Listed below are 10 crystals of space group P3m1 that contain oxygen with their mean nearest-neighbour distance and formation energy, as computed with MACE-MPA-0 in MACE. The mean atomic mass is determined by the formula and requires no calculation.

| crystal | mean nearest-neighbour distance (Å) | mean atomic mass (u) | formation energy (eV/atom) |
|---|---|---|---|
| LaY2TiO6 | 2.235 | 46.06 | -3.3291 |
| LaY2AlO6 | 2.202 | 43.97 | -3.2241 |
| BaSr2Ti2SnO9 | 2.143 | 44.73 | -2.9544 |
| CaLiLaHf3O9 | 2.083 | 57.69 | -3.3992 |
| Zn2CdO3 | 2.044 | 48.53 | -1.3881 |
| CaZn3O4 | 2.032 | 37.53 | -1.8504 |
| MgZn4CuO6 | 1.989 | 37.11 | -1.5919 |
| Ga2CO | 1.978 | 41.86 | -0.5094 |
| TiHgCO | 1.954 | 69.12 | -0.5094 |
| TiSn3O8 | 1.885 | 44.33 | -1.8310 |

Where the mean nearest-neighbour distance is larger, the formation energy is mostly lower. LaY2AlO6 departs from this tendency: its mean nearest-neighbour distance is larger than that of CaLiLaHf3O9 (2.202 Å against 2.083 Å), yet its formation energy is higher (-3.2241 eV/atom against -3.3992 eV/atom).

In addition, Zn2CdO3 has a larger mean nearest-neighbour distance than TiSn3O8 (2.044 Å and 1.885 Å, respectively) but a higher formation energy (-1.3881 eV/atom and -1.8310 eV/atom, respectively), which constitutes a further exception. The mean nearest-neighbour distance is largest for LaY2TiO6, at 2.235 Å, and smallest for TiSn3O8, at 1.885 Å.